# The formation energy and volume per atom of crystals of space group P4/mmm that contain fluorine

We computed the formation energy and volume per atom of 11 crystals of space group P4/mmm that contain fluorine at the PBE+U level in VASP 6.6.1, and the table gathers the values. The mean atomic mass is not produced by the calculations but is fixed by the formula.

| crystal | formation energy (eV/atom) | mean atomic mass (u) | volume per atom (Å³) |
|---|---|---|---|
| Na2MgCoF6 | -3.01 | 24.3 | 12.73 |
| Na3MgCo2F9 | -2.84 | 25.5 | 12.91 |
| K3MgCo2F9 | -2.95 | 28.7 | 13.74 |
| RbKCo2F6 | -2.66 | 35.6 | 14.28 |
| Rb3MgCo2F9 | -2.92 | 38.0 | 14.40 |
| CsKMn2F6 | -3.02 | 39.6 | 16.18 |
| Rb3MnFe2F9 | -2.87 | 39.6 | 15.56 |
| Rb3Fe2CoF9 | -2.73 | 39.9 | 15.06 |
| Rb4VCuF8 | -2.78 | 43.5 | 17.85 |
| Rb2CdFeF6 | -2.75 | 45.3 | 16.83 |
| Rb3Mn2PbF9 | -2.90 | 49.6 | 18.59 |

The volume per atom is largest for Rb3Mn2PbF9 (18.59 Å³) and smallest for Na2MgCoF6 (12.73 Å³). On the whole, the volume per atom rises with the mean atomic mass.

One departure concerns Rb3Fe2CoF9 and CsKMn2F6. With 39.9 u, Rb3Fe2CoF9 has a higher mean atomic mass than CsKMn2F6 with 39.6 u, but its volume per atom is smaller: 15.06 Å³ compared with 16.18 Å³. Of the crystals listed, 6 contain cobalt. Their volume per atom averages 13.85 Å³, against 17.00 Å³ for the remaining ones. For Na3MgCo2F9 12.91 Å³, K3MgCo2F9 13.74 Å³, Rb3MgCo2F9 14.40 Å³, which differ only in one element taken further down the same group, each step brings an increase in the volume per atom.